## A table of net spin moments per atom for crystals that contain iron

The following table gives calculated values for the net spin moments per atom of 10 crystals that contain iron. The calculations were carried out in VASP 6.6.1 with AM05. The geometry of each crystal was fixed in advance by a relaxation with r2SCAN. Unlike the other columns, the mean atomic mass does not come from the calculations but from the formula of each crystal.

| crystal | structure | mean atomic mass (u) | net moment per atom (μB) |
|---|---|---|---|
| FeNi3 | Cu3Au type | 58.0 | 1.176 |
| FePt3 | Cu3Au type | 160.3 | 1.088 |
| NbFeO4 | P2/c | 35.5 | 0.835 |
| Tl3Fe | P4_2/mnm | 167.2 | 0.582 |
| Fe2TeS6 | P4_2/mnm | 48.0 | 0.539 |
| FeRu5Sn6 | C2/m | 106.1 | 0.366 |
| La2AlFeSe6 | Fm-3m | 83.4 | 0.321 |
| TiFeCu2Se4 | I-42m | 68.3 | 0.000 |
| AlFe2BiO6 | R3 | 44.4 | 0.000 |
| BaFe2S4 | I4/m | 53.9 | 0.000 |

Knowing the net spin moment per atom of a crystal in this table does not allow a reliable guess at its mean atomic mass.